Each of the 9 point defects in crystals that contain tantalum in this table has its change in volume per atom and distance to the site's neighbours from a PET-OMat-S calculation run in UPET 0.3.1.

\begin{tabular}{lrrrr}
\hline
crystal & crystal structure & defect & change in volume (\%) & mean distance to neighbours (Å) \\
\hline
TaAlCo2 & P4/mmm & 25\% Cu & 2.040 & 2.71 \\
Ti3TaSi4 & Pmmm & 12.5\% As & 1.791 & 2.83 \\
Ta3NbO10 & Cm & 10\% N & 1.011 & 1.95 \\
Ta3AlC2 & P6\_3/mmc & 16.7\% Cd & 1.006 & 3.04 \\
TaNb4N5 & Amm2 & 10\% C & 0.470 & 2.25 \\
Ta2O5 & Pbam & Nb-doped, cell of 28 atoms & 0.441 & 1.95 \\
TaNbP2 & Cm & Si-doped, cell of 36 atoms & 0.327 & 2.58 \\
K2TaNbO6 & Fm-3m & Hg-doped, cell of 30 atoms & 0.163 & 2.88 \\
TiTa7Al2C6 & P3m1 & 5.56\% N & -0.182 & 2.22 \\
\hline
\end{tabular}

Across the table, changes in volume per atom run from -0.182 % for TiTa7Al2C6 with 5.56% N to 2.040 % for TaAlCo2 with 25% Cu. In this table, change in volume per atom and distance to the site's neighbours show no clear relation.